# Calculated volume per atom, minimum optical phonon frequency and bulk modulus of crystals that contain gallium

The table collects the calculated volume per atom, minimum optical phonon frequency and bulk modulus of 6 crystals that contain gallium, obtained with PW91 as implemented in SIESTA 5.4.2.

| crystal | structure | volume per atom (Å³) | min. optical phonon at Γ (cm⁻¹) | bulk modulus (GPa) |
|---|---|---|---|---|
| YGaN2 | P-4m2 | 15.12 | 159 | 122.4 |
| GaH2F | P4/mmm | 12.01 | 74 | 62.6 |
| GaBP2 | R3m | 16.39 | 73 | 99.5 |
| CaGa2Se4 | I-4 | 27.22 | 71 | 26.9 |
| GaIn2Sb3 | Imm2 | 34.62 | 42 | 40.1 |
| AlGaBiSb | P3m1 | 32.02 | 35 | 42.4 |

Across the table, a higher minimum optical phonon frequency mostly coincides with a smaller volume per atom. Counter to the trend, YGaN2 shows a volume per atom of 15.12 Å³, which is larger than the 12.01 Å³ found for GaH2F, even though YGaN2 has the higher minimum optical phonon frequency (159 cm⁻¹ against 74 cm⁻¹). The minimum optical phonon frequency is highest for YGaN2 (159 cm⁻¹) and lowest for AlGaBiSb (35 cm⁻¹).